Consider 19 crystals that contain bismuth. For each of them, bulk modulus and shear modulus were calculated with PBEsol, using VASP, and the results are collected in the table.

| crystal | bulk modulus (GPa) | shear modulus (GPa) |
|---|---|---|
| B3BiSbAs (P3m1) | 104.40 | 84 |
| NbBiO4 (Cmmm) | 164.08 | 61 |
| MgBi2O6 (P-42_1m) | 123.43 | 52 |
| BiO2 (C2/c) | 87.24 | 45 |
| TaPb2BiO6 (C2/m) | 128.74 | 33 |
| La4BiSb3 (Pm-3m) | 56.13 | 30 |
| La4Bi3Sb (Pm-3m) | 53.92 | 28 |
| Al3Bi2As (P3m1) | 49.74 | 25 |
| GaAg2BiO4 (P-3m1) | 109.70 | 25 |
| TlBiSe2 (R-3m) | 42.54 | 23 |
| AgBiSe2 (R-3m) | 69.26 | 22 |
| GaBi (wurtzite) | 42.14 | 22 |
| BaLiBi (P-6m2) | 28.70 | 20 |
| Al2InBi3 (P3m1) | 40.33 | 19 |
| NaLi5Bi2 (P3m1) | 24.55 | 18 |
| InCdBiTe (R3m) | 37.65 | 15 |
| CaPbBi2 (P4/mmm) | 47.46 | 11 |
| K4Ag2BiAs (Amm2) | 19.61 | 10 |
| Cs2AgBiI5Br (I4mm) | 22.98 | 9 |

If the rows are compared pairwise, the one with the higher bulk modulus usually also has the higher shear modulus. CaPbBi2 runs against this trend. Its bulk modulus is higher than that of BaLiBi (47.46 GPa against 28.70 GPa), yet its shear modulus is lower (11 GPa against 20 GPa).

Splitting the table helps. For the 3 crystals that contain antimony, the mean shear modulus is 47 GPa, and for the remaining ones it is 26 GPa. At the top of the range stands B3BiSbAs, with a shear modulus of 84 GPa. At the bottom stands Cs2AgBiI5Br, with 9 GPa.